**Comparing transverse speed of sound, formation energy, estimated Vickers hardness and volume per atom across crystals of three elements**

The table below lists the transverse speed of sound, formation energy, estimated Vickers hardness and volume per atom of 16 crystals of three elements, all calculated with MACE-MPA-0 in MACE.

```
crystal    structure  transverse speed of sound (km/s)  formation energy (eV/atom)  estimated Vickers hardness (GPa)  volume per atom (Å³)
Ga2In3Sb5        R3m                             1.924                      -0.122                               3.0                 33.59
GaAlSb2         Ima2                             2.333                      -0.168                               3.9                 29.85
In6As5P         P3m1                             2.043                      -0.249                               3.3                 29.18
In5As4P         Imm2                             2.073                      -0.245                               3.4                 29.02
GaIn6As7          R3                             2.028                      -0.255                               3.3                 28.85
Al2SbAs        P-4m2                             2.677                      -0.293                               4.3                 26.35
InBSb2           R3m                             1.567                       0.374                               2.2                 26.20
Si3GeSn2        P3m1                             2.489                       0.119                               4.0                 25.61
Ga2SbP         P-4m2                             2.574                      -0.246                               4.9                 24.96
AlGa2As3          Cc                             2.680                      -0.398                               5.0                 23.65
Al8SbP7          R3m                             3.863                      -0.547                               6.0                 21.59
Al4GaP5        I-4m2                             4.050                      -0.592                               6.6                 20.74
GeSn6C5         P31m                             2.582                       0.704                               6.5                 18.10
AlIn2N3       Cmc2_1                             3.300                      -0.427                               9.7                 14.02
Si2SnN4       P2_1/m                             3.747                      -0.648                               9.2                 12.60
Si5SnN8           Pm                             4.761                      -0.855                              13.1                 11.50
```

Crystals with a higher estimated Vickers hardness mostly also have a higher transverse speed of sound. One case that goes against this is GeSn6C5 compared with AlGa2As3. With an estimated Vickers hardness of 6.5 GPa against 5.0 GPa, GeSn6C5 has the higher estimated Vickers hardness, but its transverse speed of sound of 2.582 km/s is lower than the 2.680 km/s of AlGa2As3. Of all the crystals in the table, Si5SnN8 has the highest estimated Vickers hardness (13.1 GPa) and InBSb2 the lowest (2.2 GPa). On average, the estimated Vickers hardness is 10.7 GPa for the 3 crystals that contain nitrogen and 4.3 GPa for the rest.